# Calculated lattice parameter a and lattice parameter b of crystals of space group Imm2 that contain tellurium

Listed are 6 crystals of space group Imm2 that contain tellurium with their lattice parameter a and lattice parameter b, as calculated by PBE in ABINIT.

| crystal | a (Å) | b (Å) |
|---|---|---|
| In2TeS2 | 4.0598 | 13.2030 |
| BeHg2Te3 | 4.4322 | 13.3055 |
| In2Te3 | 4.4593 | 13.3905 |
| ZnHg2Te3 | 4.5912 | 13.7690 |
| MgHg2Te3 | 4.6958 | 14.0120 |
| CdHg2Te3 | 4.7122 | 14.1063 |

Values of the lattice parameter a range from 4.0598 Å for In2TeS2 to 4.7122 Å for CdHg2Te3. The crystals are ordered in the same way by the lattice parameter a as by the lattice parameter b, with no crossing in the sequence.